# Crystals of space group I4mm that contain oxygen: band gap, density, volume per atom and formation energy

Calculations with PBE in GPAW gave the band gap, density, volume per atom and formation energy of the 7 crystals of space group I4mm that contain oxygen in this table.

```
crystal   band gap (eV)  density (g/cm³)  volume per atom (Å³)  formation energy (eV/atom)
TiWO5               0.7             4.18                 17.71                       -2.39
LaInPdO4            0.0             7.26                 13.86                       -1.68
WMoO5               0.0             4.78                 17.87                       -1.87
ZrWO5               1.4             4.27                 19.73                       -2.57
SrLaInO4            2.9             6.13                 15.68                       -2.46
SrCeNiO4            0.0             6.34                 13.12                       -2.35
HfWO5               1.6             5.33                 19.67                       -2.57
```

As a tendency, the band gap is smaller where the formation energy is higher. SrLaInO4 and ZrWO5 go against it. Although the formation energy of SrLaInO4 (-2.46 eV/atom) is higher than that of ZrWO5 (-2.57 eV/atom), its band gap (2.9 eV) is larger than the 1.4 eV of ZrWO5. The band gap grows at every step along TiWO5 0.7 eV, ZrWO5 1.4 eV, HfWO5 1.6 eV, where one element moves down its group.